Density and minimum optical phonon frequency, computed for crystals of space group P6_3/mmc that contain carbon

VASP 6.6.1 calculations with PBEsol supplied the density and minimum optical phonon frequency of the 9 crystals of space group P6_3/mmc that contain carbon tabulated below.

```
crystal,density (g/cm³),min. optical phonon at Γ (cm⁻¹)
Hf2RuC,13.3,42.89
TaC,12.4,177.22
Hf2GaC,11.5,52.51
Hf2AlC,10.1,52.77
Zr2RuC,8.1,54.94
Ti2RuC,7.0,53.20
V4SiC3,5.6,76.10
AlC,2.8,149.74
LiAlC,2.2,-119.27
```

The density gives little guide to the minimum optical phonon frequency here. Between LiAlC, at -119.27 cm⁻¹, and TaC, at 177.22 cm⁻¹, lie all other minimum optical phonon frequencies of the table. Down one group of the periodic table, with only one element changed, the minimum optical phonon frequency does not change in one direction: Ti2RuC 53.20 cm⁻¹, Zr2RuC 54.94 cm⁻¹, Hf2RuC 42.89 cm⁻¹.

Imaginary phonon frequencies appear in the table with a negative sign. If one is present, the structure is not stable in the form shown.